Calculated mean nearest-neighbour distance and surface energy of films with (10-10) faces that contain hafnium

For 7 films with (10-10) faces that contain hafnium we calculated the mean nearest-neighbour distance and surface energy with PET-OMat-S, using UPET, and collected the results in the table below.

| crystal | crystal structure | film | mean nearest-neighbour distance (Å) | surface energy (J/m²) |
|---|---|---|---|---|
| HfTiC2(10-10) | R-3m | 5.5 Å | 2.045 | 3.5 |
| Hf2TiC3(10-10) | P-3m1 | 8.3 Å | 2.134 | 3.5 |
| ZrHfC2(10-10) | R-3m | 3.8 Å | 2.162 | 2.7 |
| Hf2TiCN2(10-10) | P-3m1 | 8.3 Å | 2.085 | 2.6 |
| HfAlNi(10-10) | P-62m | 5.9 Å | 2.512 | 2.1 |
| Hf(10-10) | hcp | 11.0 Å | 3.088 | 2.0 |
| HfNi2Sb(10-10) | P6_3/mmc | 7.3 Å | 2.433 | 1.9 |

With mean nearest-neighbour distances of 2.134 Å and 2.162 Å, Hf2TiC3(10-10) and ZrHfC2(10-10) are nearly alike in this respect. Their surface energies, however, are 3.5 J/m² and 2.7 J/m². As a rule, the surface energy is lower where the mean nearest-neighbour distance is larger. This is a tendency, not a strict law. Hf2TiC3(10-10) and Hf2TiCN2(10-10) are an example where the tendency fails: the mean nearest-neighbour distance of Hf2TiC3(10-10) is larger (2.134 Å against 2.085 Å), and still its surface energy, 3.5 J/m², is higher than the 2.6 J/m² found for Hf2TiCN2(10-10).